The table below lists the maximum shift of a host atom and maximum gap near the Fermi level of 13 point defects in crystals that contain gallium, all calculated with PBEsol in VASP 6.6.1.

```
crystal,crystal structure,defect,max. shift of a host atom (Å),max. gap near the Fermi level (eV)
GaInCu2O4,P-3m1,"Ga-on-Cu antisite, cell of 32 atoms",0.1,0.220
Ga2InSbP2,I-4m2,"Sb vacancy, cell of 29 atoms",0.6,0.241
GaAlSb2,P3m1,"Ga-on-Al antisite (site 3 of 3), cell of 36 atoms",0.0,0.262
GaAlP2,P3m1,"P-on-Al antisite, cell of 36 atoms",0.1,0.352
Ga2AsP,P3m1,"P-on-As antisite (site 1 of 3), cell of 36 atoms",0.1,0.933
ScAl3Ga4N8,Pm,"N vacancy (site 1 of 8), cell of 31 atoms",0.1,1.008
Al2GaAs3,P3m1,"H interstitial, cell of 25 atoms",0.4,1.047
Ga4InN5,I-4,"He interstitial, cell of 31 atoms",0.0,1.238
AlGa2N3,Cm,"Ga vacancy (site 1 of 4), cell of 23 atoms",0.2,1.549
AlGa3GeO8,Cm,"O vacancy (site 5 of 8), cell of 25 atoms",0.2,1.680
GaAl3N4,P-42m,"Al vacancy (site 1 of 2), −3% biaxial strain in the (001) plane, cell of 31 atoms",0.2,2.368
Al2GaN3,Cm,"N vacancy (site 2 of 6), cell of 35 atoms",0.1,2.436
Sc2AlGaN4,I-4,"Ga-on-Al antisite, cell of 32 atoms",0.1,2.701
```

The Ga-on-Al antisite in Sc2AlGaN4 has the largest maximum gap near the Fermi level in the table, at 2.701 eV, and the Ga-on-Cu antisite in GaInCu2O4 the smallest, at 0.220 eV. In this set, the maximum shift of a host atom does not follow the maximum gap near the Fermi level in any obvious way. Among the 6 crystals that contain nitrogen, the mean maximum gap near the Fermi level is 1.883 eV. The remaining crystals average 0.676 eV.